The table below gives the calculated mean nearest-neighbour distance and density of 14 crystals that contain arsenic, obtained with LDA in Quantum ESPRESSO 7.5.

```
crystal,structure,mean nearest-neighbour distance (Å),density (g/cm³)
Mg4AsBrCl4,Amm2,2.47,2.7
MgSiAs2,I-42d,2.41,3.7
Mg4AsCl5,P-62m,2.48,2.4
Mg4AsBr3Cl2,P-62m,2.53,3.2
SrAs,P-62m,2.82,4.7
Al2AsP,P3m1,2.38,3.1
GaBSbAs,Pmm2,2.26,5.8
Al2SbAs,Pmn2_1,2.49,4.1
Mo2As2O,R-3m,2.10,6.2
Cr2As,P4/nmm,2.41,8.0
Ti2Ru2AsP,P-6,2.43,8.1
Nb4As3C,P3m1,2.48,8.2
SbAs,R3m,2.72,6.6
VCd2AsO7,Cm,1.79,5.2
```

Of these crystals, SrAs has the largest mean nearest-neighbour distance, at 2.82 Å, whilst VCd2AsO7 has the smallest mean nearest-neighbour distance, at 1.79 Å. The values give no clear sign that mean nearest-neighbour distance and density are connected in this set.